# Calculated maximum zone-centre phonon frequency without LO shift, minimum optical phonon frequency and volume per atom of crystals that contain indium

For 14 crystals that contain indium, the maximum zone-centre phonon frequency without LO shift, minimum optical phonon frequency and volume per atom were calculated with LDA, using GPAW 26.7.0. The results are collected in the following table. Unlike the other columns, the mean atomic mass was not calculated but taken from the chemical formula.

```
crystal,structure,mean atomic mass (u),"max. phonon at Γ, no LO shift (cm⁻¹)",min. optical phonon at Γ (cm⁻¹),volume per atom (Å³)
InAsO4,I4_1/a,42.3,799.36,125,10.57
AlInO3,R32,38.0,684.09,156,10.30
ScAlInN3,P3m1,38.1,679.74,135,10.39
In2CS,R3m,68.4,548.12,67,19.85
AlIn2AsP2,I-4m2,65.6,403.77,56,23.76
AlIn2SbAs2,Imm2,88.0,334.40,46,27.42
In3SbP2,P3m1,88.0,321.93,34,27.29
GaInSe2,P6_3mc,85.6,276.34,19,25.63
InNi,P6/mmm,86.8,259.29,77,16.12
GaInSb2,P-4m2,107.0,207.82,43,30.32
In2SbAs,P-4m2,106.6,205.18,37,30.20
CaIn3,Cu3Au type,96.1,193.39,78,23.63
In2Rh,antifluorite,110.8,174.04,147,20.10
In2Au,antifluorite,142.2,129.08,123,22.38
```

- Where the minimum optical phonon frequency was higher, the volume per atom was mostly smaller.
- An exception was found in GaInSb2 and GaInSe2. Although the minimum optical phonon frequency was higher for GaInSb2 (43 cm⁻¹) than for GaInSe2 (19 cm⁻¹), the volume per atom of GaInSb2 was larger: 30.32 Å³ against 25.63 Å³.
- The tendency was likewise broken by CaIn3 when set beside In2CS. Its minimum optical phonon frequency was higher, 78 cm⁻¹ as opposed to 67 cm⁻¹ for In2CS, while its volume per atom was larger, 23.63 Å³ as opposed to 19.85 Å³.
- Of all the crystals listed, AlInO3 had the highest minimum optical phonon frequency and GaInSe2 the lowest.